Below are the elastic constant C12, Young's modulus and elastic constant C13 of 14 crystals that contain aluminium, all calculated with MACE-MPA-0 in MACE 0.3.16.

| crystal | C12 (GPa) | Young's modulus (GPa) | C13 (GPa) |
|---|---|---|---|
| AlIn4Sb5 (R3m) | 29 | 47.0 | 24.0 |
| Al3GaSe6 (R3) | 57 | 67.5 | 36.2 |
| Al2GaIn3Sb6 (P-4m2) | 20 | 53.4 | 37.4 |
| GaAl3As4 (P3m1) | 62 | 88.5 | 47.2 |
| AlInO3 (R3) | 115 | 191.2 | 60.3 |
| Al4CoPt (I422) | 141 | 135.6 | 67.8 |
| Hf5Al2C3 (R-3m) | 90 | 265.0 | 90.9 |
| Mn6AlAuC2 (P4/mmm) | 93 | 217.6 | 91.6 |
| YAl3Ga2N6 (P3m1) | 123 | 302.9 | 95.7 |
| AlInO3 (R32) | 156 | 224.4 | 109.3 |
| Ti5Al6Rh (P4/mmm) | 52 | 180.7 | 109.7 |
| Al6C3O2 (R-3m) | 128 | 148.9 | 115.6 |
| AlB2 (P6/mmm) | 193 | 193.4 | 150.3 |
| NbAlRu2 (P4/mmm) | 174 | 307.6 | 179.2 |

Of all the crystals here, NbAlRu2 has the highest Young's modulus (307.6 GPa) and AlIn4Sb5 the lowest (47.0 GPa). Where the Young's modulus is higher, the elastic constant C13 tends to be higher too. Hf5Al2C3 and Al6C3O2 go the other way. The Young's modulus is 265.0 GPa for Hf5Al2C3 and 148.9 GPa for Al6C3O2, so higher for Hf5Al2C3, but the elastic constant C13 of Hf5Al2C3 is lower, 90.9 GPa against 115.6 GPa. Take AlInO3 (R3) and AlB2. Their Young's modulus is almost equal (191.2 GPa against 193.4 GPa), while their elastic constant C13 differs clearly (60.3 GPa against 150.3 GPa).